## Computed volume per atom and band gap of crystals of space group Fm-3m

The table lists volume per atom and band gap for 9 crystals of space group Fm-3m, all calculated with SCAN in VASP.

```json
[
  {"crystal": "Cs3ScCl6", "volume per atom (Å³)": 37.02, "band gap (eV)": 4.7},
  {"crystal": "Rb3ScCl6", "volume per atom (Å³)": 33.55, "band gap (eV)": 4.7},
  {"crystal": "K3ScCl6", "volume per atom (Å³)": 31.04, "band gap (eV)": 4.6},
  {"crystal": "Cs2NaSbCl6", "volume per atom (Å³)": 30.83, "band gap (eV)": 3.3},
  {"crystal": "HfSnPb2O6", "volume per atom (Å³)": 13.58, "band gap (eV)": 3.0},
  {"crystal": "CaMoPb2O6", "volume per atom (Å³)": 14.04, "band gap (eV)": 2.1},
  {"crystal": "Cs2AgSbCl6", "volume per atom (Å³)": 30.29, "band gap (eV)": 1.5},
  {"crystal": "VCr3", "volume per atom (Å³)": 11.51, "band gap (eV)": 0.0},
  {"crystal": "Ba2TiNbO6", "volume per atom (Å³)": 13.37, "band gap (eV)": 0.0}
]
```

At the top of the range sits Cs3ScCl6, with a volume per atom of 37.02 Å³. VCr3 is at the bottom with 11.51 Å³. Crystals with a larger volume per atom tend to have a larger band gap as well, though not in every case.

Not every pair follows the tendency. The volume per atom of Cs2AgSbCl6 is larger than that of HfSnPb2O6 (30.29 Å³ versus 13.58 Å³), while its band gap of 1.5 eV is smaller than the 3.0 eV of HfSnPb2O6. The 5 crystals that contain chlorine have a mean volume per atom of 32.55 Å³, against 13.12 Å³ for the rest.